For 19 crystals of space group Pm-3n I have computed the lattice parameter a and Debye temperature with PBEsol, using the unnamed plane-wave code. The results are collected in the table below.

```json
[
  {"crystal": "V3Cu", "a (Å)": 4.65, "elastic Debye temperature (K)": 484.9},
  {"crystal": "AlW3", "a (Å)": 4.95, "elastic Debye temperature (K)": 414.5},
  {"crystal": "Mn3Ge", "a (Å)": 4.47, "elastic Debye temperature (K)": 462.4},
  {"crystal": "Nb3Ir", "a (Å)": 5.11, "elastic Debye temperature (K)": 395.7},
  {"crystal": "V3Ni", "a (Å)": 4.61, "elastic Debye temperature (K)": 548.5},
  {"crystal": "Nb3Bi", "a (Å)": 5.31, "elastic Debye temperature (K)": 325.5},
  {"crystal": "Ta3Pd", "a (Å)": 5.13, "elastic Debye temperature (K)": 313.4},
  {"crystal": "RhMo3", "a (Å)": 4.93, "elastic Debye temperature (K)": 425.8},
  {"crystal": "Ta3Pt", "a (Å)": 5.14, "elastic Debye temperature (K)": 307.2},
  {"crystal": "Mn3As", "a (Å)": 4.48, "elastic Debye temperature (K)": 360.5},
  {"crystal": "GaRe3", "a (Å)": 4.87, "elastic Debye temperature (K)": 324.7},
  {"crystal": "Fe3Si", "a (Å)": 4.44, "elastic Debye temperature (K)": 557.5},
  {"crystal": "AgMo3", "a (Å)": 4.98, "elastic Debye temperature (K)": 339.8},
  {"crystal": "Fe3As", "a (Å)": 4.53, "elastic Debye temperature (K)": 454.0},
  {"crystal": "Nb3Ni", "a (Å)": 5.03, "elastic Debye temperature (K)": 410.8},
  {"crystal": "Mo3Si", "a (Å)": 4.86, "elastic Debye temperature (K)": 533.4},
  {"crystal": "TiMo3", "a (Å)": 4.99, "elastic Debye temperature (K)": 375.2},
  {"crystal": "Mo3Ge", "a (Å)": 4.91, "elastic Debye temperature (K)": 483.6},
  {"crystal": "Zr3Al", "a (Å)": 5.48, "elastic Debye temperature (K)": 347.2}
]
```

The highest Debye temperature in the table belongs to Fe3Si and the lowest to Ta3Pt. On the whole, crystals with a larger lattice parameter a have a lower Debye temperature, although there are exceptions. I note an exception in Nb3Ir and GaRe3. Although Nb3Ir has a larger lattice parameter a (5.11 Å) than GaRe3 (4.87 Å), its Debye temperature of 395.7 K is higher than the 324.7 K found for GaRe3.